Using VASP with PBE+rVV10L, we computed the minimum direct gaps of 12 crystals that contain lithium. The results are listed in the table. Before these calculations, all structures had been relaxed with PBEsol. The mean atomic mass followed from the formula and was therefore not one of the calculated results.

<table>
<tr><th>crystal</th><th>structure</th><th>minimum direct gap (eV)</th><th>mean atomic mass (u)</th></tr>
<tr><td>BaLiBi</td><td>P-6m2</td><td>0.3</td><td>117.8</td></tr>
<tr><td>Cs2LiInCl4</td><td>P4mm</td><td>3.2</td><td>66.2</td></tr>
<tr><td>Cs2LiAgCl4</td><td>P4mm</td><td>3.4</td><td>65.3</td></tr>
<tr><td>Cs2KLiCl4</td><td>P4mm</td><td>4.0</td><td>56.7</td></tr>
<tr><td>Li2ZrWO6</td><td>R3</td><td>3.3</td><td>38.5</td></tr>
<tr><td>LiInO2</td><td>I4_1/amd</td><td>2.6</td><td>38.4</td></tr>
<tr><td>Li3TaO4</td><td>I4/mmm</td><td>1.7</td><td>33.2</td></tr>
<tr><td>Li2ZrTeO6</td><td>R3</td><td>3.3</td><td>32.9</td></tr>
<tr><td>Li2ZrMoO6</td><td>R3</td><td>2.8</td><td>29.7</td></tr>
<tr><td>LiNbO3</td><td>R-3c</td><td>2.7</td><td>29.6</td></tr>
<tr><td>Na2LiScF6</td><td>Fm-3m</td><td>6.1</td><td>21.2</td></tr>
<tr><td>Li3AsO4</td><td>I4/mmm</td><td>2.1</td><td>20.0</td></tr>
</table>

Within this set of crystals, minimum direct gap and mean atomic mass showed no clear connection. At the top end, the minimum direct gap of Na2LiScF6 was 6.1 eV. At the bottom end was BaLiBi, with a minimum direct gap of 0.3 eV.